# Minimum optical phonon frequency and volume per atom of crystals that contain selenium

This table holds calculated values of minimum optical phonon frequency and volume per atom for 12 crystals that contain selenium. The calculations used PET-OMat-S and were run in UPET. The mean atomic mass column is computed from the chemical formula alone.

| crystal | structure | min. optical phonon at Γ (cm⁻¹) | mean atomic mass (u) | volume per atom (Å³) |
|---|---|---|---|---|
| CrSeO6 | Pmma | −466.5 | 28 | 15.94 |
| Mg2ZnCdSe4 | Pm | 43.5 | 68 | 26.81 |
| AlAgSe2 | I-42d | 27.2 | 73 | 25.28 |
| RuSe2 | Pa-3 | 118.8 | 86 | 17.97 |
| Ge4SnTe3Se2 | I4mm | −101.2 | 95 | 27.50 |
| Ca2Hg2SeC | P-6 | −64.9 | 95 | 22.37 |
| Cd5HgSe6 | P3m1 | 19.8 | 103 | 30.06 |
| GeSb2Te2Se2 | I-4m2 | −110.8 | 104 | 29.86 |
| Ge2Sb2Te4Se | Cm | −103.1 | 109 | 31.60 |
| Pb5TeSe4 | C2/m | 19.1 | 148 | 31.05 |
| SnPb4Te4Se | Imm2 | −39.6 | 154 | 33.93 |
| HgPb2Te2Se | I4/mmm | −55.5 | 158 | 32.73 |

The volume per atom is largest for SnPb4Te4Se at 33.93 Å³ and smallest for CrSeO6 at 15.94 Å³. As the volume per atom grows, the mean atomic mass tends to grow with it, though not in every case. Compare Mg2ZnCdSe4 and RuSe2: the volume per atom is 26.81 Å³ for Mg2ZnCdSe4 and 17.97 Å³ for RuSe2, while the mean atomic mass is 68 u and 86 u. Against the tendency, the mean atomic mass of Mg2ZnCdSe4 is lower. Averaged over the 6 crystals that contain tellurium, the volume per atom is 31.11 Å³. The remaining crystals average 23.07 Å³. In the phonon table, imaginary frequencies are written as negative numbers. Their presence means that this form of the structure is not stable.